For 12 crystals that contain oxygen, we calculated the band gaps with B3PW91 in VASP, and the results are collected below. The geometries used here come from an earlier relaxation with r2SCAN. The mean atomic mass is not a calculated result. It follows directly from the chemical formula.

```
crystal	structure	mean atomic mass (u)	band gap (eV)
LiAlO2	I4_1/amd	16	8.4
Ca2SiO4	I4/mmm	25	6.4
TiO2	Pbca	27	4.1
ZnAlNO	Pmc2_1	31	3.8
Al2CuAgO4	P-6m2	36	2.8
Ga2O3	C2/m	37	4.4
ZnGaNO	Pmc2_1	41	2.9
BaTiO3	Amm2	47	4.0
Ga2CuAgO4	P-6m2	47	2.1
LaTaO4	Cmc2_1	64	5.2
CuAgBi2O4	P-6m2	82	2.0
BiSbSeO2	Cmmm	88	1.0
```

LiAlO2 has the largest band gap in the table, at 8.4 eV, while BiSbSeO2 has the smallest band gap, at 1.0 eV. The band gap and the mean atomic mass run roughly against each other in this table, in that a larger band gap usually comes with a lower mean atomic mass. Comparing LaTaO4 and Al2CuAgO4 shows an exception. The band gap is larger for LaTaO4 (5.2 eV) than for Al2CuAgO4 (2.8 eV). The mean atomic mass, however, is higher for LaTaO4 (64 u) than for Al2CuAgO4 (36 u). Taking only the 3 crystals that contain copper, the mean band gap is 2.3 eV. For the others it is 4.5 eV.